I have now computed mean nearest-neighbour distance, bulk modulus and density for 11 crystals of space group I-4m2 with LDA, running CP2K, and the results are collected in the following table.

| crystal | mean nearest-neighbour distance (Å) | bulk modulus (GPa) | density (g/cm³) |
|---|---|---|---|
| Al5As2P3 | 2.37 | 82.80 | 3.001 |
| Al3As2P | 2.40 | 79.00 | 3.366 |
| B3PN2 | 1.66 | 280.41 | 3.399 |
| Y2VAsO8 | 1.79 | 152.66 | 4.708 |
| Al2InSb3 | 2.67 | 53.12 | 4.918 |
| GaIn2AsP2 | 2.47 | 71.58 | 5.048 |
| Zn5TeSe2S2 | 2.39 | 72.98 | 5.216 |
| GaIn2Bi2P | 2.64 | 49.89 | 6.816 |
| Ga2InBi2P | 2.59 | 52.32 | 6.859 |
| Hg5Se2S3 | 2.56 | 61.72 | 8.000 |
| Hg5TeSe4 | 2.66 | 54.66 | 8.207 |

I find the highest bulk modulus for B3PN2, at 280.41 GPa, and the lowest bulk modulus for GaIn2Bi2P, at 49.89 GPa. On the whole, a smaller mean nearest-neighbour distance is mostly found in the crystals whose bulk modulus is higher. The trend does not hold for Al2InSb3 and GaIn2Bi2P. Although the bulk modulus of Al2InSb3 is higher (53.12 GPa compared with 49.89 GPa), its mean nearest-neighbour distance of 2.67 Å is larger than the 2.64 Å of GaIn2Bi2P. Another exception comes from Hg5TeSe4 and Ga2InBi2P. Although Hg5TeSe4 has the higher bulk modulus of the two (54.66 GPa versus 52.32 GPa), its mean nearest-neighbour distance (2.66 Å) is larger than that of Ga2InBi2P (2.59 Å).